We calculated the mean nearest-neighbour distance and density of 11 crystals that contain nitrogen with WC, using SIESTA 5.4.2, and collected the results in the table. Unlike the other columns, the mean atomic mass comes from the chemical formula, not from the calculations.

```
crystal     structure  mean nearest-neighbour distance (Å)  density (g/cm³)  mean atomic mass (u)
MgZn2Si3N6       P31m                                1.787            4.204                    27
VWN2             P3m1                                1.894            9.765                    66
GaInN2            R3m                                2.008            6.434                    53
VN          rock salt                                2.047            6.285                    32
TiNbN2         P4/mmm                                2.155            6.938                    42
TiNb7N8          Cmmm                                2.165            7.993                    51
ZrNb7N8          P2/m                                2.175            8.198                    53
Sc2InN3        I4/mmm                                2.218            5.789                    41
Zr2HfNb2N5        R3m                                2.230            9.068                    62
ScInN2           C2/m                                2.262            6.453                    47
Zr6CN5          P-3m1                                2.287            7.210                    52
```

In most cases a crystal with a higher density than another also has a higher mean atomic mass. Not every pair follows this. For TiNb7N8 and GaInN2 the density is 7.993 g/cm³ and 6.434 g/cm³, and the mean atomic mass is 51 u and 53 u, so TiNb7N8 has the higher density but the lower mean atomic mass. Density is mean atomic mass over volume per atom. For GaInN2 the volume per atom is 13.7 Å³ and for TiNb7N8 it is 10.5 Å³, so GaInN2 ends up less dense even though its atoms are heavier. VWN2 has the highest density, 9.765 g/cm³, and MgZn2Si3N6 the lowest, 4.204 g/cm³. The 4 crystals that contain niobium have a mean density of 8.049 g/cm³, the others one of 6.591 g/cm³.